**Crystals of space group P31m: transverse speed of sound, band gap, estimated Vickers hardness and Poisson's ratio from calculation**

Using the unnamed code, the transverse speed of sound, band gap, estimated Vickers hardness and Poisson's ratio of the 9 crystals of space group P31m collected in this table were computed with PBE.

| crystal | transverse speed of sound (km/s) | band gap (eV) | estimated Vickers hardness (GPa) | Poisson's ratio |
|---|---|---|---|---|
| In6SbAs2P3 | 2.248 | 0.0 | 4 | 0.28 |
| Al3In3SbAs3P2 | 2.661 | 0.6 | 5 | 0.27 |
| Al5GaAs6 | 3.178 | 1.4 | 6 | 0.25 |
| Ga5InAs3P3 | 2.958 | 0.4 | 6 | 0.24 |
| Al5GaAs3P3 | 3.603 | 1.4 | 6 | 0.26 |
| Al5GaP6 | 4.225 | 1.7 | 7 | 0.26 |
| Ga6P5N | 3.587 | 0.6 | 8 | 0.24 |
| Ga6PN5 | 3.994 | 1.2 | 13 | 0.25 |
| B6P5N | 7.606 | 0.9 | 26 | 0.13 |

At the upper end of the range of band gap lies Al5GaP6 with 1.7 eV, and at the lower end In6SbAs2P3 with 0.0 eV. There is a general tendency for the band gap to be larger where the transverse speed of sound is higher.

Compared with Al5GaAs6, B6P5N has a higher transverse speed of sound (7.606 km/s vs. 3.178 km/s) and still a smaller band gap (0.9 eV vs. 1.4 eV), contrary to the trend. Despite nearly equal transverse speed of sound (3.603 km/s for Al5GaAs3P3, 3.587 km/s for Ga6P5N), these two crystals differ clearly in band gap (1.4 eV and 0.6 eV).